**Table of maximum shift of a host atom and outward shift of the neighbours for point defects in crystals that contain arsenic**

For 10 point defects in crystals that contain arsenic, we calculated the maximum shift of a host atom and outward shift of the neighbours with SevenNet-0, running SevenNet 0.13.0. Here is what came out.

```
crystal       crystal structure                                                      defect  max. shift of a host atom (Å)  mean outward shift of neighbours (Å)
GaIn3As4                     Cm           As-on-In antisite (site 1 of 3), cell of 32 atoms                            0.1                                 -0.10
Ga2AsP                      R3m         Ga vacancy (next to 1 As and 3 P), cell of 27 atoms                            0.4                                 -0.23
Ga2In3As5                   R3m                  In vacancy (site 2 of 3), cell of 29 atoms                            0.4                                 -0.36
RuAs2                      Pnnm                         As-on-Ru antisite, cell of 24 atoms                            0.2                                  0.16
SrPd2As2                 I4/mmm                                Pd vacancy, cell of 24 atoms                            0.1                                 -0.03
Ga4In3Sb4As3                R3m                 In vacancy (next to 4 As), cell of 41 atoms                            0.5                                 -0.32
ZnGeAsN                    P3m1                                 N vacancy, cell of 35 atoms                            0.5                                 -0.48
Al3GaB2As6                   Cm                  As vacancy (site 2 of 6), cell of 35 atoms                            0.5                                 -0.51
Ga2Rh5As                   Pbam  Rh vacancy (next to 2 As, 4 Ga and 8 Rh), cell of 31 atoms                            0.2                                 -0.02
GaIn2As2P                  Imm2        As vacancy (next to 2 Ga and 2 In), cell of 29 atoms                            0.6                                 -0.29
```

As a rough rule here, the larger the outward shift of the neighbours, the smaller the maximum shift of a host atom. Compare the As-on-Ru antisite in RuAs2 with the As-on-In antisite in GaIn3As4. The outward shift of the neighbours is larger for the As-on-Ru antisite in RuAs2 (0.16 Å against -0.10 Å), but the maximum shift of a host atom of the As-on-Ru antisite in RuAs2 is larger (0.2 Å against 0.1 Å). At the top end of the outward shift of the neighbours column is the As-on-Ru antisite in RuAs2 (0.16 Å), and at the bottom end is the As vacancy in Al3GaB2As6 (-0.51 Å).